Scope: 10 crystals of space group P4/mmm. Quantities: Fermi velocity, mean nearest-neighbour distance, density and density of states near the Fermi level. All were calculated with WC in GPAW.

```
crystal  mean Fermi velocity (×10⁵ m/s)  mean nearest-neighbour distance (Å)  density (g/cm³)  DOS within 0.2 eV of the Fermi level (states/eV per atom)
FeNiPt2                             3.3                                 2.64             15.8                                                       1.17
LaPbBi2                             6.5                                 3.44             10.6                                                       0.61
NbCo2Ni                             2.4                                 2.54              9.5                                                       0.66
CrFe3                               2.1                                 2.43              8.2                                                       1.04
Ti2AlW                              3.9                                 2.72              8.1                                                       0.61
LiBi                               13.0                                 3.17              7.7                                                       0.32
GaAlAs2                             6.8                                 2.65              5.5                                                       0.50
CaNiO2                              2.4                                 2.02              4.9                                                       0.58
Al2Mo                               4.2                                 2.65              4.4                                                       0.50
LiMg                                9.1                                 2.97              1.3                                                       0.41
```

Sorting by mean nearest-neighbour distance roughly sorts by Fermi velocity too. A larger mean nearest-neighbour distance mostly means a higher Fermi velocity. LaPbBi2 and LiMg do not fit. With 3.44 Å against 2.97 Å, LaPbBi2 has the larger mean nearest-neighbour distance. Its Fermi velocity, 6.5 ×10⁵ m/s, is nonetheless lower than that of LiMg, 9.1 ×10⁵ m/s. LaPbBi2 has the largest mean nearest-neighbour distance in the table, at 3.44 Å. CaNiO2 has the smallest, at 2.02 Å.